For this report, 11 crystals that contain sulfur were studied. Their maximum zone-centre phonon frequency without LO shift and mean nearest-neighbour distance, as calculated with PBEsol in VASP, are shown in the table.

| crystal | structure | max. phonon at Γ, no LO shift (cm⁻¹) | mean nearest-neighbour distance (Å) |
|---|---|---|---|
| NaS3N | R-3c | 813.6 | 1.91 |
| Be4CdS5 | R3m | 647.8 | 2.13 |
| MoSnS4 | I-4 | 432.4 | 2.27 |
| Ga2CuAsS2 | I-4m2 | 343.8 | 2.32 |
| ZrHf2TiS8 | P-42m | 384.0 | 2.45 |
| AgHgS | Cmcm | 307.1 | 2.45 |
| BePbS2 | R-3m | 325.6 | 2.52 |
| Mg7ZnS8 | Cmmm | 355.9 | 2.56 |
| BaAgSF | P4/nmm | 288.8 | 2.62 |
| Tl3SbS3 | R3m | 305.7 | 2.69 |
| KInS2 | R-3m | 281.0 | 2.77 |

Among these crystals, the mean nearest-neighbour distance is largest for KInS2 (2.77 Å) and smallest for NaS3N (1.91 Å). On the whole, the mean nearest-neighbour distance tends to be smaller where the maximum zone-centre phonon frequency without LO shift is higher. An exception is Mg7ZnS8: its maximum zone-centre phonon frequency without LO shift is higher than that of AgHgS (355.9 cm⁻¹ against 307.1 cm⁻¹), yet its mean nearest-neighbour distance is larger (2.56 Å against 2.45 Å).